### Calculated minimum direct gap, mean nearest-neighbour distance and density of crystals that contain silicon

CP2K 2026.2 was used with LDA to calculate the minimum direct gap, mean nearest-neighbour distance and density of the 18 crystals that contain silicon tabulated below.

```
crystal     structure  minimum direct gap (eV)  mean nearest-neighbour distance (Å)  density (g/cm³)
SiC          P6_3/mmc                      1.7                                1.765             2.08
TiSi2O6          C222                      4.3                                1.628             2.42
SiGeO4          F-43m                      4.8                                1.613             2.50
Mg4SiGe          R-3m                      0.8                                2.734             2.61
Si11Ge          P-4m2                      0.6                                2.337             2.68
MgSiF6         P4/mmm                      2.0                                1.732             2.68
ZrSi2O6          C222                      5.2                                1.645             2.69
Si5GeN8            Cc                      4.6                                1.726             3.66
Si3Sn            Cmcm                      0.4                                2.377             3.74
Si4GeC5         I-4m2                      1.6                                1.880             3.94
Zn2SiGeP4          Pc                      1.3                                2.264             3.94
MgSiSb2        Pna2_1                      1.1                                2.608             4.19
SiSe2          P3_121                      1.5                                2.292             4.29
SiGe2           P-3m1                      0.9                                2.370             4.57
Si3SnC4          P3m1                      2.8                                1.889             4.60
ScInSiGeO7         P1                      3.3                                1.739             4.74
SiGe7            C2/m                      0.4                                2.391             5.18
SiGe5            P2_1                      0.7                                2.422             5.58
```

Averaged over the 4 entries that contain oxygen, the minimum direct gap is 4.4 eV, compared with 1.5 eV for the rest. There is a broad tendency for a larger minimum direct gap to go with a smaller mean nearest-neighbour distance. The trend does not hold for MgSiSb2 and Si11Ge. Although MgSiSb2 has the larger minimum direct gap of the two (1.1 eV versus 0.6 eV), its mean nearest-neighbour distance of 2.608 Å is larger than that of Si11Ge (2.337 Å).